## Crystals of four elements: calculated minimum direct gap and effective electron mass

The table below lists the minimum direct gap and effective electron mass of 15 crystals of four elements, calculated with revPBE+D3(BJ) in CP2K. The geometries had been optimized with PBE prior to the calculations reported here. The column with the mean atomic mass is derived from the formula and not from any calculation.

| crystal | minimum direct gap (eV) | electron mass (mₑ) | mean atomic mass (u) |
|---|---|---|---|
| Na5SrCaP3 (I-4m2) | 0.899 | 0.173 | 34 |
| Sb2AsPO10 (C2) | 2.035 | 0.555 | 36 |
| AlGa2InO6 (Cm) | 2.199 | 0.255 | 38 |
| LiGaSn2O6 (R3) | 2.034 | 0.249 | 41 |
| K4NaAgCl6 (Cmmm) | 3.652 | 0.539 | 42 |
| Si2GeSn3N8 (Pm) | 1.141 | 0.239 | 43 |
| Al2GaIn2P5 (R3m) | 1.021 | 0.124 | 51 |
| AlGaIn3N5 (Cm) | 0.402 | 0.069 | 51 |
| GaInSn2O6 (R3) | 1.525 | 1.241 | 52 |
| AlGaIn3P5 (Cm) | 1.040 | 0.087 | 60 |
| AlGa2BAs4 (Pm) | 0.612 | 0.200 | 60 |
| SrMgTeO (Cmcm) | 1.764 | 0.245 | 64 |
| SrZnTeO (Cmcm) | 1.430 | 0.186 | 74 |
| SrCdTeO (Cmcm) | 0.363 | 0.112 | 86 |
| MgZnCd2Te4 (Cm) | 1.089 | 0.098 | 103 |

The effective electron mass and the minimum direct gap tend to rise together: where the effective electron mass is larger, the minimum direct gap is mostly larger too. One counterexample is AlGa2BAs4, whose effective electron mass of 0.200 mₑ is larger than that of MgZnCd2Te4 (0.098 mₑ). Its minimum direct gap of 0.612 eV is nevertheless smaller than the 1.089 eV found for MgZnCd2Te4. Another counterexample is given by GaInSn2O6 and AlGa2InO6. With 1.241 mₑ, the effective electron mass of GaInSn2O6 is larger than the 0.255 mₑ of AlGa2InO6, whereas the minimum direct gap of GaInSn2O6, 1.525 eV, is smaller than that of AlGa2InO6, 2.199 eV. With 3.652 eV, the minimum direct gap of K4NaAgCl6 is the largest in the table. That of SrCdTeO, 0.363 eV, is the smallest.